Computed density and lattice parameter a for a set of crystals of space group Pmm2

For 6 crystals of space group Pmm2, the density and lattice parameter a were calculated with revPBE, using VASP 6.6.1. The results are gathered in the table below. We should keep in mind that the mean atomic mass is taken from the formula. It is not a calculated result.

```
crystal      density (g/cm³)  mean atomic mass (u)   a (Å)
VGeSnC                   5.4                 63.57  3.3653
TiNbAl4CuRu              5.5                 51.66  3.7464
VSnPbC                   6.7                 97.22  3.2100
YZrHf2                   8.9                134.28  3.3160
Ta2Nb2TeC2S             10.0                 91.42  3.1200
TaVN2                   10.8                 64.98  2.8023
```

There is a tendency in the table for the lattice parameter a to be smaller where the density is higher. TiNbAl4CuRu and VGeSnC are one example that goes against this tendency. TiNbAl4CuRu has the higher density (5.5 g/cm³ against 5.4 g/cm³), but its lattice parameter a is larger: 3.7464 Å against 3.3653 Å.

With revPBE, calculated volumes are usually a little too large, so the densities come out a little too low.